This table gives the density, elastic constant C33 and lattice parameter a of 8 crystals of space group P3m1, as obtained from PET-OMAD-S calculations carried out in UPET.

| crystal | density (g/cm³) | C33 (GPa) | a (Å) |
|---|---|---|---|
| Ga2InBi3 | 7.2 | 68.3 | 4.56 |
| HgCdSe2 | 6.9 | 80.5 | 4.32 |
| Hg2TeS | 7.8 | 81.5 | 4.37 |
| InCuTe2 | 6.1 | 85.3 | 4.35 |
| Ge5C7 | 5.5 | 150.7 | 2.93 |
| AlB2AsP2 | 3.4 | 282.1 | 3.45 |
| Si3GeSnC3 | 4.6 | 302.6 | 3.35 |
| TiTaSi2C4 | 5.8 | 359.6 | 3.19 |

Looking down the table, one sees that the lattice parameter a mostly runs opposite to the elastic constant C33: crystals with a higher elastic constant C33 usually have a smaller lattice parameter a. Si3GeSnC3 is an exception to this trend: its elastic constant C33 is higher than that of Ge5C7 (302.6 GPa against 150.7 GPa), yet its lattice parameter a is larger (3.35 Å against 2.93 Å). The elastic constant C33 ranges from 68.3 GPa for Ga2InBi3 to 359.6 GPa for TiTaSi2C4. The 3 crystals that contain carbon have a mean elastic constant C33 of 271.0 GPa, compared with 119.5 GPa for the remaining crystals.